Below are calculated values of effective electron mass, mean nearest-neighbour distance and formation energy for 8 crystals that contain sodium. The calculations used WC in GPAW. Mean atomic masses are taken from the formulas.

```
crystal               electron mass (mₑ)  mean atomic mass (u)  mean nearest-neighbour distance (Å)  formation energy (eV/atom)
NaZn2TlF6 (Pmm2)                     0.6                 47.21                               2.1435                     -2.2378
K2Na2Br2O (I4/mmm)                   0.4                 42.85                               2.4957                     -1.4515
NaCNO (R3m)                          0.7                 16.25                               1.5110                     -0.9512
Ba2NaLiPd2H6 (P-3m1)                 0.4                 43.62                               2.0210                     -0.4680
NaGa2TlTe4 (I422)                    0.2                109.65                               2.8391                     -0.4609
Na3P (ReO3 type)                     0.2                 24.99                               2.7394                     -0.2111
NaGeNO (R3m)                         0.3                 31.41                               1.8769                     -0.1331
NaN3 (R-3m)                          1.5                 16.25                               1.5099                     -0.1303
```

A larger mean nearest-neighbour distance usually goes with a smaller effective electron mass here. This is a tendency, not a strict rule. NaZn2TlF6 has a larger mean nearest-neighbour distance than NaGeNO, at 2.1435 Å against 1.8769 Å. Yet its effective electron mass is larger, at 0.6 mₑ against 0.3 mₑ.

NaCNO and NaN3 are close in mean nearest-neighbour distance: 1.5110 Å and 1.5099 Å. In effective electron mass they are far apart: 0.7 mₑ and 1.5 mₑ. The largest mean nearest-neighbour distance here is 2.8391 Å, for NaGa2TlTe4. The smallest is 1.5099 Å, for NaN3.